# Elastic constant C12, lattice parameter a and minimum direct gap for a set of crystals of space group P4/m

Table entries give the elastic constant C12, lattice parameter a and minimum direct gap for 7 crystals of space group P4/m. These values come from PBEsol calculations carried out in the unnamed code.

| crystal | C12 (GPa) | a (Å) | minimum direct gap (eV) |
|---|---|---|---|
| Li2NbSbO6 | 122 | 5.36 | 2.391 |
| Li2WSiO6 | 110 | 5.02 | 2.321 |
| Li2HfWO6 | 110 | 5.40 | 2.186 |
| Li2ZrWO6 | 109 | 5.42 | 2.159 |
| Li2TiWO6 | 104 | 5.25 | 1.930 |
| Li2NbVO6 | 108 | 5.20 | 0.998 |
| Li2WPbO6 | 105 | 5.50 | 0.239 |

The minimum direct gap ranges from 0.239 eV for Li2WPbO6 to 2.391 eV for Li2NbSbO6. A larger minimum direct gap usually goes together with a higher elastic constant C12 in this table. The tendency does not hold for Li2TiWO6 and Li2NbVO6: Li2TiWO6 has the larger minimum direct gap, 1.930 eV against 0.998 eV, but a lower elastic constant C12, 104 GPa against 108 GPa. The series Li2TiWO6 1.930 eV, Li2ZrWO6 2.159 eV, Li2HfWO6 2.186 eV shows the minimum direct gap increasing steadily as one element moves down its group. Not all of these crystals are necessarily possible to make. Calculations of this kind cannot show this, and some crystals exist only on paper.